Calculations with PBEsol in the unnamed code supplied the maximum atomic spin moment and density shown here for 11 crystals of space group R3 that contain silicon. Values of mean atomic mass follow from the formula alone.

```
crystal     mean atomic mass (u)  max. spin moment of an atom (μB)  density (g/cm³)
CrFe3Si4                   41.48                             0.627              6.3
CrCo3Si4                   42.64                             0.183              6.5
Mn4Si3Ge                   47.08                             1.066              6.8
Co3RuSi4                   48.78                             0.256              7.2
FeCo3Si3Ge                 48.69                             0.394              7.4
CrRu3Si4                   58.44                             1.081              7.7
Co3RuSi3Ge                 54.34                             0.261              7.8
Mn4SiGe3                   58.22                             1.102              8.0
Fe4SiGe3                   58.67                             1.087              8.3
MnCrIr6Si8                 92.81                             1.567             11.9
MnIr3Si4                   92.99                             1.577             12.1
```

Values of maximum atomic spin moment range from 0.183 μB for CrCo3Si4 up to 1.577 μB for MnIr3Si4. Density and maximum atomic spin moment tend to rise together here: where the density is higher, the maximum atomic spin moment is usually larger too. Consider Co3RuSi4 and CrFe3Si4. Although the density of Co3RuSi4 is higher (7.2 g/cm³ against 6.3 g/cm³), its maximum atomic spin moment is smaller: 0.256 μB against 0.627 μB. Also against the trend: Co3RuSi3Ge has a higher density than Mn4Si3Ge (7.8 g/cm³ vs. 6.8 g/cm³) but a smaller maximum atomic spin moment (0.261 μB vs. 1.066 μB). For CrRu3Si4 and Co3RuSi3Ge, the density hardly differs (7.7 g/cm³ against 7.8 g/cm³), while the maximum atomic spin moment does (1.081 μB against 0.261 μB).